Computed maximum zone-centre phonon frequency without LO shift, elastic constant C12 and density of crystals that contain yttrium

This table collects calculated maximum zone-centre phonon frequency without LO shift, elastic constant C12 and density for 7 crystals that contain yttrium. The method throughout is SevenNet-0, and the program is SevenNet.

```
crystal     structure  max. phonon at Γ, no LO shift (cm⁻¹)  C12 (GPa)  density (g/cm³)
La2LuYO6         P3m1                                 552.3      143.4            7.129
LaYCr2O6       P4/mmm                                 696.1      124.2            6.043
NaYBi          I4/mmm                                 140.0       20.1            5.283
Ba3Y2O5F2      I4/mmm                                 643.9       70.2            5.216
Y2O3             R-3c                                 556.9      127.1            5.015
Y4ZnP4O         P-43m                                 475.1       66.2            4.497
NaY3TeSeS3        P-6                                 305.7       36.6            2.768
```

As a rule, crystals with a higher elastic constant C12 also have a higher maximum zone-centre phonon frequency without LO shift, though the tendency is not strict. One exception is La2LuYO6. Its elastic constant C12 is higher than that of LaYCr2O6 (143.4 GPa against 124.2 GPa), yet its maximum zone-centre phonon frequency without LO shift is lower (552.3 cm⁻¹ against 696.1 cm⁻¹). The highest elastic constant C12 in the table belongs to La2LuYO6 (143.4 GPa). The lowest elastic constant C12 belongs to NaYBi (20.1 GPa).